### Mean nearest-neighbour distance, work function and surface energy of films with (100) faces

Below are 21 films with (100) faces. For each, the table gives mean nearest-neighbour distance, work function and surface energy, calculated with PBE in the unnamed plane-wave code.

```
crystal         crystal structure    film  mean nearest-neighbour distance (Å)  work function (eV)  surface energy (J/m²)
CoIrSiGe(100)                P2_1  18.8 Å                                2.384                 4.6                  1.158
AlAu(100)                  P2_1/m   6.4 Å                                2.606                 4.3                  1.024
TaNbN(100)                 P4/nmm   7.9 Å                                2.133                 3.6                  2.351
Ta6SiC5(100)                 C2/m  14.6 Å                                2.189                 4.0                  3.181
Al6Co(100)                   C2/m  12.9 Å                                2.512                 4.1                  0.728
Nb3Co8(100)                  C2/m   4.0 Å                                2.407                 4.2                  2.539
AlFe6AsN2(100)              I-42m   7.8 Å                                1.959                 4.2                  1.721
Na3WMo2O6(100)               C2/m  10.1 Å                                2.083                 3.1                  1.208
ZnNiSn8(100)                 C222   9.7 Å                                2.672                 4.2                  0.502
Hf5C2N3(100)                 R-3m   5.6 Å                                2.072                 4.9                  3.363
WMoN2(100)                   Imm2   8.6 Å                                2.123                 4.4                  1.775
WAs2(100)                    C2/m   8.0 Å                                2.581                 4.6                  1.137
ZrGa3(100)                 I4/mmm   8.0 Å                                2.727                 4.1                  1.251
Ti2NiSn(100)                 Ama2   4.6 Å                                2.505                 4.2                  1.255
NiPb3P4(100)                I-42m  11.9 Å                                2.388                 4.2                  0.227
Al5GaAs6(100)                C2/m   6.7 Å                                2.575                 4.5                  0.536
ScNbB2(100)                Pmn2_1   6.3 Å                                2.048                 3.5                  2.534
IrO2(100)                P4_2/mnm   4.5 Å                                1.958                 6.0                  1.787
VNi3(100)                  I4/mmm   3.5 Å                                2.365                 4.8                  2.578
Ti2Mo2CN(100)               I-4m2   8.5 Å                                2.024                 3.9                  1.902
ZrTiSi2(100)               Pmn2_1   7.5 Å                                2.506                 3.7                  1.827
```

No clear link between work function and surface energy appears here. Work function spans from 3.1 eV for Na3WMo2O6(100) to 6.0 eV for IrO2(100). So IrO2(100) has the largest work function and Na3WMo2O6(100) the smallest work function. Split the table in two. The 3 crystals that contain niobium average 3.8 eV in work function, the others 4.3 eV.